Listed are 7 crystals that contain niobium with their band gaps, as calculated with PBE0@PBE in GPAW 26.7.0. The calculations use structures relaxed with PBE. The mean atomic mass is not a calculated result but follows from the formula.

<table>
<tr><th>crystal</th><th>structure</th><th>mean atomic mass (u)</th><th>band gap (eV)</th></tr>
<tr><td>YNbO4</td><td>P2_1</td><td>41.0</td><td>5.6</td></tr>
<tr><td>NbBrO2</td><td>P4/mmm</td><td>51.2</td><td>3.4</td></tr>
<tr><td>Li2TaNbS6</td><td>R3</td><td>48.0</td><td>2.4</td></tr>
<tr><td>KNbS3</td><td>R3m</td><td>45.6</td><td>2.1</td></tr>
<tr><td>K2TaNbO6</td><td>P4/mmm</td><td>44.8</td><td>4.2</td></tr>
<tr><td>YNbO4</td><td>P2_1/c</td><td>41.0</td><td>4.7</td></tr>
<tr><td>YNbO4</td><td>Cmmm</td><td>41.0</td><td>5.0</td></tr>
</table>

Crystals with a higher mean atomic mass mostly have a smaller band gap. One exception is NbBrO2 compared with KNbS3: its mean atomic mass is higher (51.2 u against 45.6 u), but its band gap is larger (3.4 eV against 2.1 eV).